Crystals that contain cadmium: volume per atom and density

We calculate the volume per atom and density of 15 crystals that contain cadmium with PET-OMat-S, using UPET, and collect the results in the table below.

| crystal | structure | volume per atom (Å³) | density (g/cm³) |
|---|---|---|---|
| Cs2CdPbCl6 | P4/mmm | 33.868 | 3.913 |
| CdAu2GeTe4 | I-42m | 32.715 | 6.912 |
| Rb2HfCdS4 | P-6m2 | 32.263 | 3.796 |
| Cd3Sn2Te4Se | R3m | 29.250 | 6.608 |
| CdSn2Pb3Se6 | Cmmm | 28.339 | 7.057 |
| Mg2Cd2TeSeS2 | Amm2 | 27.994 | 4.035 |
| ZnCdTe2 | P4/mmm | 26.693 | 6.734 |
| PrCd3 | R-3m | 24.916 | 7.966 |
| CrCd2NiPt2 | R3m | 19.927 | 10.078 |
| LiCdB2 | P-3m1 | 12.619 | 4.638 |
| CdCu7O8 | P3m1 | 12.153 | 5.852 |
| CdAs2O6 | P-31m | 11.639 | 5.679 |
| HfZnCdGeO6 | R3 | 11.386 | 7.655 |
| Cd2SiGeO6 | R-3 | 10.159 | 6.890 |
| Be3CdO4 | I-42m | 9.012 | 4.686 |

We find no clear link between density and volume per atom in these data. We get the density by dividing the mean atomic mass by the volume per atom. If the mass is in u and the volume in Å³, a factor of 1.6605 converts the result to g/cm³. Averaging the volume per atom gives 10.870 Å³ over the 5 crystals that contain oxygen and 26.858 Å³ over the others.